Computed minimum direct gap and effective electron mass for selected crystals of three elements

The values in the table were not taken from experiment but calculated with GLLB-SC in GPAW: they gave the minimum direct gap and effective electron mass of 12 crystals of three elements. The calculations started from structures that had been relaxed with PBE+D3(BJ).

```
crystal	structure	minimum direct gap (eV)	electron mass (mₑ)
MgCdCl4	P2/m	6.315	0.50
BiSbI6	R3	3.369	0.54
HfSnS4	P3m1	2.557	0.58
Sn3SeS5	P3m1	2.031	0.40
Ti2CO2	I-4m2	1.941	0.74
WMoS4	P-6m2	1.849	0.57
WMoSe4	P-6m2	1.645	0.50
Sn3Se4S2	R3	1.562	0.32
MoTeSe	P6_3mc	1.561	0.49
TiSn4S10	P-3m1	1.307	1.02
In2SeS	P-6m2	1.214	0.14
Mo4Te3S5	Cm	1.190	0.61
```

We found no clear connection between minimum direct gap and effective electron mass among these crystals. The largest minimum direct gap in the table belonged to MgCdCl4, at 6.315 eV, while Mo4Te3S5 had the smallest minimum direct gap, at 1.190 eV.